The table below lists the lattice parameter a and refractive index of 7 crystals of space group F-43m that contain oxygen, all calculated with PBE in VASP.

| crystal | a (Å) | long-wavelength refractive index |
|---|---|---|
| SrTiSnPbO6 | 8.0750 | 2.46 |
| BaZrSnPbO6 | 8.3631 | 2.36 |
| SiCO4 | 6.8757 | 1.52 |
| KNaTaNbO6 | 8.0053 | 2.41 |
| HfSiO4 | 8.2444 | 1.49 |
| SrLaZnSbO6 | 8.0680 | 2.19 |
| HfTiO4 | 8.7002 | 1.64 |

The refractive index does not follow the lattice parameter a in any recognisable way here. The largest lattice parameter a in the table belongs to HfTiO4 (8.7002 Å), the smallest to SiCO4 (6.8757 Å).